The table below lists the mean nearest-neighbour distance, minimum optical phonon frequency and maximum zone-centre phonon frequency without LO shift of 6 crystals that contain silicon, all calculated with r2SCAN in VASP 6.6.1.

\begin{tabular}{lrrr}
\hline
crystal & mean nearest-neighbour distance (Å) & min. optical phonon at Γ (cm⁻¹) & max. phonon at Γ, no LO shift (cm⁻¹) \\
\hline
Si5Ge (P2/m) & 2.36 & 83.32 & 512 \\
Si7GeC8 (F-43m) & 1.89 & 213.15 & 839 \\
Si3Ge (Pmc2\_1) & 2.36 & 79.05 & 496 \\
Si3Ge5 (P-43m) & 2.41 & 94.55 & 409 \\
MgSiSb2 (P3m1) & 2.61 & 32.17 & 361 \\
MgSiN2 (I-42d) & 1.83 & 304.46 & 887 \\
\hline
\end{tabular}

The mean nearest-neighbour distance spans the range from 1.83 Å for MgSiN2 to 2.61 Å for MgSiSb2. The maximum zone-centre phonon frequency without LO shift and the mean nearest-neighbour distance pull in opposite directions for most of these crystals, a higher maximum zone-centre phonon frequency without LO shift generally coming with a smaller mean nearest-neighbour distance.